Computed formation energy, density and mean nearest-neighbour distance for crystals of space group C2/m that contain sulfur

We calculated the formation energy, density and mean nearest-neighbour distance of 10 crystals of space group C2/m that contain sulfur with PET-OMat-S, running the calculations in UPET. The table gathers the results.

```
crystal   formation energy (eV/atom)  density (g/cm³)  mean nearest-neighbour distance (Å)
SnPb5S6                       -0.530            6.982                               2.9632
Sn2Pb3S5                      -0.499            6.452                               2.9311
Cd3Se2S                       -0.486            6.360                               2.7245
Cd5PbS6                       -0.510            6.079                               2.7051
Mn2SeS                        -0.434            5.223                               2.5669
ZrWSn2S8                      -0.661            4.393                               2.4944
MnGeS2                        -0.359            4.272                               2.6229
Sr3Nb2S7                      -1.436            3.873                               2.5978
YS2                           -1.750            3.671                               2.5160
LiVS2                         -1.103            3.429                               2.4310
```

- There is a tendency here, though not a strict law. A larger mean nearest-neighbour distance generally goes with a higher density.
- MnGeS2 and Mn2SeS run against this tendency. MnGeS2 has the larger mean nearest-neighbour distance of the two (2.6229 Å and 2.5669 Å), while its density is lower (4.272 g/cm³ and 5.223 g/cm³).
- Group the crystals by whether they contain lead. The 3 that do have a mean density of 6.504 g/cm³, the others one of 4.460 g/cm³.
- For density, the table runs from 3.429 g/cm³ for LiVS2 up to 6.982 g/cm³ for SnPb5S6.